## Calculated values of birefringence, effective hole mass and lattice parameter a: crystals of space group P4/mmm

Calculated birefringence, effective hole mass and lattice parameter a are given below for 7 crystals of space group P4/mmm. All values were obtained with PBE using Quantum ESPRESSO.

| crystal | birefringence, extraordinary less ordinary index | hole mass (mₑ) | a (Å) |
|---|---|---|---|
| RbKH2 | -0.002 | 1.0 | 4.15 |
| RbKIBr | -0.002 | 1.3 | 5.00 |
| RbLiH2 | -0.044 | 0.7 | 3.84 |
| CsRbH2 | -0.006 | 0.8 | 4.42 |
| K2BrCl | -0.003 | 1.5 | 4.63 |
| LiMg6GaO8 | -0.004 | 1.4 | 4.24 |
| BaSrCl4 | 0.006 | 1.2 | 5.10 |

Where the lattice parameter a is larger, the birefringence is usually higher too, although the relation is not strict. The tendency does not hold for CsRbH2 and RbKH2. Although CsRbH2 has a larger lattice parameter a (4.42 Å, against 4.15 Å for RbKH2), its birefringence of -0.006 is lower than the -0.002 of RbKH2.